Table contents: net spin moments per atom of 14 crystals that contain copper, from PBE+U calculations performed with VASP. Mean atomic mass is determined by the formula and was not computed.

```json
[
  {"crystal": "V4CuO11 (Cm)", "net moment per atom (μB)": 0.063, "mean atomic mass (u)": 28},
  {"crystal": "NaVCu2F7 (C2/m)", "net moment per atom (μB)": 0.000, "mean atomic mass (u)": 30},
  {"crystal": "MnCuO2F2 (P2_1/c)", "net moment per atom (μB)": 0.667, "mean atomic mass (u)": 31},
  {"crystal": "Li2FeCu4O4 (P4_2/nmc)", "net moment per atom (μB)": 0.364, "mean atomic mass (u)": 35},
  {"crystal": "NaGdCu2F8 (I422)", "net moment per atom (μB)": 0.750, "mean atomic mass (u)": 38},
  {"crystal": "MnInCu2F7 (Imma)", "net moment per atom (μB)": 0.000, "mean atomic mass (u)": 39},
  {"crystal": "La2V3Cu2O10 (I4/mmm)", "net moment per atom (μB)": 0.176, "mean atomic mass (u)": 42},
  {"crystal": "Sr2VCu2O5 (Immm)", "net moment per atom (μB)": 0.049, "mean atomic mass (u)": 43},
  {"crystal": "FeCu5O4 (Aea2)", "net moment per atom (μB)": 0.000, "mean atomic mass (u)": 44},
  {"crystal": "NiCu5O4 (Pmn2_1)", "net moment per atom (μB)": 0.300, "mean atomic mass (u)": 44},
  {"crystal": "NiCu6O4 (P2_12_12)", "net moment per atom (μB)": 0.182, "mean atomic mass (u)": 46},
  {"crystal": "EuCu3Si7 (R-3c)", "net moment per atom (μB)": 0.642, "mean atomic mass (u)": 49},
  {"crystal": "EuCu12Pt (Fm-3c)", "net moment per atom (μB)": 0.000, "mean atomic mass (u)": 79},
  {"crystal": "EuCu2Sb2 (P4/nmm)", "net moment per atom (μB)": 1.400, "mean atomic mass (u)": 105}
]
```

Within this table, mean atomic mass does not follow net spin moment per atom in any evident way.

Such calculations give no indication of whether every crystal here can be made. Some are hypothetical.